For 10 crystals of space group Amm2, the formation energy and effective electron mass given below were obtained from r2SCAN calculations carried out in VASP.

```json
[
  {"crystal": "AlCd2AgTe4", "formation energy (eV/atom)": -0.4698, "electron mass (mₑ)": 0.11},
  {"crystal": "Ti2SnPbO6", "formation energy (eV/atom)": -2.5279, "electron mass (mₑ)": 0.99},
  {"crystal": "Al5GaN6", "formation energy (eV/atom)": -1.3700, "electron mass (mₑ)": 0.32},
  {"crystal": "KTlPb2I6", "formation energy (eV/atom)": -1.1003, "electron mass (mₑ)": 0.43},
  {"crystal": "MgHf4ZnO10", "formation energy (eV/atom)": -3.4745, "electron mass (mₑ)": 0.53},
  {"crystal": "GaInP2", "formation energy (eV/atom)": -0.4214, "electron mass (mₑ)": 0.10},
  {"crystal": "ZnCd3Te3Se", "formation energy (eV/atom)": -0.6049, "electron mass (mₑ)": 0.10},
  {"crystal": "Ba3Ti2SnO9", "formation energy (eV/atom)": -3.1364, "electron mass (mₑ)": 0.86},
  {"crystal": "CsK5S6", "formation energy (eV/atom)": -1.1162, "electron mass (mₑ)": 0.52},
  {"crystal": "Sc6AlIn3N10", "formation energy (eV/atom)": -1.3782, "electron mass (mₑ)": 0.33}
]
```

Effective electron mass and formation energy are negatively correlated in this set: crystals whose effective electron mass is larger mostly have a lower formation energy. This does not apply to every pair. Ti2SnPbO6 has a larger effective electron mass than MgHf4ZnO10 (0.99 mₑ and 0.53 mₑ) and nevertheless a higher formation energy (-2.5279 eV/atom and -3.4745 eV/atom).

The comparison of KTlPb2I6 with Al5GaN6 also departs from the trend. Although the effective electron mass of KTlPb2I6 is larger (0.43 mₑ compared with 0.32 mₑ), its formation energy of -1.1003 eV/atom is higher than the -1.3700 eV/atom found for Al5GaN6. MgHf4ZnO10 and CsK5S6 have nearly the same effective electron mass (0.53 mₑ and 0.52 mₑ) but clearly different formation energies (-3.4745 eV/atom and -1.1162 eV/atom). Among the entries, 3 crystals contain oxygen. Their mean effective electron mass is 0.79 mₑ, against 0.27 mₑ for the rest of the table.